Calculated values (HSEsol, the unnamed code) of the change in volume per atom and distance to the site's neighbours are listed for 11 point defects in crystals that contain copper.

| crystal | crystal structure | defect | change in volume (%) | mean distance to neighbours (Å) |
|---|---|---|---|---|
| Cu2GeS3 | Imm2 | Cd-doped, cell of 30 atoms | 3.16 | 2.49 |
| Cu3Ge | P6_3/mmc | Ag-doped, cell of 24 atoms | 2.28 | 2.66 |
| Cu3AsSe4 | I-42m | 6.67% Cd | 2.15 | 2.62 |
| InCuTe2 | I-42d | Ag-doped, cell of 32 atoms | 1.38 | 2.73 |
| Cu2AuPd6Sn3 | Pmmm | 25% Ga | 1.35 | 2.80 |
| Cu3Pd | Cu3Au type | Au-doped, cell of 32 atoms | 0.53 | 2.62 |
| BaCu6As2 | P4/mmm | Ge-doped, cell of 36 atoms | 0.19 | 2.43 |
| GaCuO2 | Pna2_1 | 12.5% Al | -0.87 | 1.76 |
| InCuSe2 | I-42d | W-doped, cell of 40 atoms | -1.00 | 2.43 |
| CuBC4N4 | P-43m | Al-doped, cell of 40 atoms | -1.61 | 1.83 |
| GaCuSe2 | I-42d | O-doped, cell of 40 atoms | -1.82 | 2.28 |

- Change in volume per atom and distance to the site's neighbours mostly rise together: a larger change in volume per atom usually means a larger distance to the site's neighbours.
- An exception: the change in volume per atom of Cd-doped Cu2GeS3 is larger than that of Cu2AuPd6Sn3 with 25% Ga (3.16 % against 1.35 %), but its distance to the site's neighbours is smaller (2.49 Å against 2.80 Å).
- Change in volume per atom: maximum 3.16 % (Cd-doped Cu2GeS3), minimum -1.82 % (O-doped GaCuSe2).